## Crystals that contain arsenic: volume per atom, Young's modulus and bulk modulus

Each row is one of 7 crystals that contain arsenic. The columns give the volume per atom, Young's modulus and bulk modulus. These are calculated values, obtained with PBEsol in VASP 6.6.1.

```
crystal     structure  volume per atom (Å³)  Young's modulus (GPa)  bulk modulus (GPa)
BaPb2As2        P-3m1                  31.6                  20.68                  37
Ga2Sb2As3P         Pm                  25.6                  46.92                  35
AlGa3SbAs3       P3m1                  24.3                  84.64                  63
ZnSiAsP          P3m1                  20.3                  92.84                  74
Li6AsPO8           Pm                  10.1                  99.61                  71
Ga2InAsP2        Imm2                  22.5                 103.37                  73
Al3Ga2As4P      I-4m2                  22.3                 106.29                  74
```

The largest volume per atom belongs to BaPb2As2 (31.6 Å³). The smallest volume per atom belongs to Li6AsPO8 (10.1 Å³). Crystals with a larger volume per atom mostly have a lower bulk modulus. There are exceptions. One exception is Al3Ga2As4P. It has a larger volume per atom than Li6AsPO8 (22.3 Å³ against 10.1 Å³), but its bulk modulus is higher (74 GPa against 71 GPa).